# Computed maximum zone-centre phonon frequency without LO shift, birefringence and mean nearest-neighbour distance in crystals of three elements

This table gives calculated values of the maximum zone-centre phonon frequency without LO shift, birefringence and mean nearest-neighbour distance for 9 crystals of three elements. The calculations used PBEsol as implemented in the unnamed plane-wave code.

```
crystal          structure  max. phonon at Γ, no LO shift (cm⁻¹)  birefringence, extraordinary less ordinary index  mean nearest-neighbour distance (Å)
ZnGeO3                 R-3                                 675.9                                             −0.05                                 1.90
Ba3As2O8              R-3m                                 812.3                                              0.02                                 1.91
AlGa5N6                 R3                                 685.6                                              0.04                                 1.92
ZnGa2O4             spinel                                 682.5                                              0.00                                 1.98
NaMgF3    cubic perovskite                                 539.4                                              0.00                                 2.12
YIn3O6                  R3                                 583.7                                             −0.07                                 2.14
Ba2GeO4             I4/mmm                                 520.2                                             −0.02                                 2.15
Cs2SnF6              Fm-3m                                 539.7                                              0.00                                 2.26
Ga2TeS2             I4_1md                                 376.5                                             −0.09                                 2.35
```

The highest maximum zone-centre phonon frequency without LO shift in the table belongs to Ba3As2O8 (812.3 cm⁻¹), the lowest to Ga2TeS2 (376.5 cm⁻¹). There is a tendency for the mean nearest-neighbour distance to be smaller where the maximum zone-centre phonon frequency without LO shift is higher.

AlGa5N6 and ZnGeO3 go against this tendency. The maximum zone-centre phonon frequency without LO shift of AlGa5N6 is higher (685.6 cm⁻¹ against 675.9 cm⁻¹), while its mean nearest-neighbour distance is larger: 1.92 Å against 1.90 Å. Taking the 5 crystals that contain oxygen as a group, their mean maximum zone-centre phonon frequency without LO shift is 654.9 cm⁻¹. The remaining crystals average 535.3 cm⁻¹.